**Mean nearest-neighbour distance, Young's modulus and elastic constant C12 of crystals that contain tungsten**

The table below collects the mean nearest-neighbour distance, Young's modulus and elastic constant C12 for 12 crystals that contain tungsten, computed with PBEsol in the unnamed code.

```
crystal   structure  mean nearest-neighbour distance (Å)  Young's modulus (GPa)  C12 (GPa)
WMo3N4       P6_3mc                                2.135                    570        232
AlWN2         P-3m1                                2.057                    527        178
TaWMo2N2       P4mm                                2.143                    431        271
NbWC         P4/nmm                                2.094                    402        198
TaCo6W        P-6m2                                2.455                    382        205
Al2W5Mo       P-4m2                                2.544                    372        128
WMo3         P4/mmm                                2.716                    351        228
TaW7          P-4m2                                2.598                    345        159
Ti5Ru4W      P4/mmm                                2.646                    278        150
VWGe           I4mm                                2.638                    235        168
Ba2CaWO6       I4/m                                2.127                    117         85
HfWSi          P3m1                                2.547                    103        118
```

There's a trend here: go to a higher Young's modulus and the elastic constant C12 tends to be higher too. Take AlWN2 and WMo3, though. The Young's modulus of AlWN2 is higher, 527 GPa to 351 GPa, but its elastic constant C12, at 178 GPa, is lower than the 228 GPa of WMo3.

A further pair goes against the trend. Comparing Al2W5Mo with VWGe, the Young's modulus is 372 GPa against 235 GPa, so Al2W5Mo has the higher Young's modulus, while its elastic constant C12 comes out lower: 128 GPa against 168 GPa. On average, the 3 crystals that contain nitrogen come to a Young's modulus of 509 GPa, while the remaining crystals average 287 GPa.